For 9 crystals that contain boron, we calculated the volume per atom and density with PBE, using the unnamed code. The results are given below. The column of mean atomic mass is determined by the formula, not by the calculations.

| crystal | structure | mean atomic mass (u) | volume per atom (Å³) | density (g/cm³) |
|---|---|---|---|---|
| Si2BBr | P4mm | 36.72 | 21.9 | 2.78 |
| WSi4B | P6/mmm | 51.16 | 13.3 | 6.40 |
| Al2B2As | P4/mmm | 30.10 | 14.5 | 3.44 |
| Pd4B | Im-3m | 87.30 | 15.0 | 9.67 |
| BP2 | I4/mcm | 24.25 | 11.6 | 3.47 |
| Hf2B | P-3m1 | 122.60 | 16.4 | 12.38 |
| BeB2N | Cmmm | 11.16 | 7.5 | 2.48 |
| Cu2BO3 | P-3m1 | 30.98 | 8.2 | 6.25 |
| B2BiP | P-4m2 | 65.39 | 15.8 | 6.89 |

The volume per atom mostly increases together with the mean atomic mass. The trend does not hold for Pd4B and Si2BBr. Although the mean atomic mass of Pd4B is higher (87.30 u compared with 36.72 u), its volume per atom is smaller, at 15.0 Å³ against 21.9 Å³. Values of the volume per atom lie between 7.5 Å³, for BeB2N, and 21.9 Å³, for Si2BBr.

Volumes from PBE are usually slightly larger than measured ones, so the densities are slightly too low.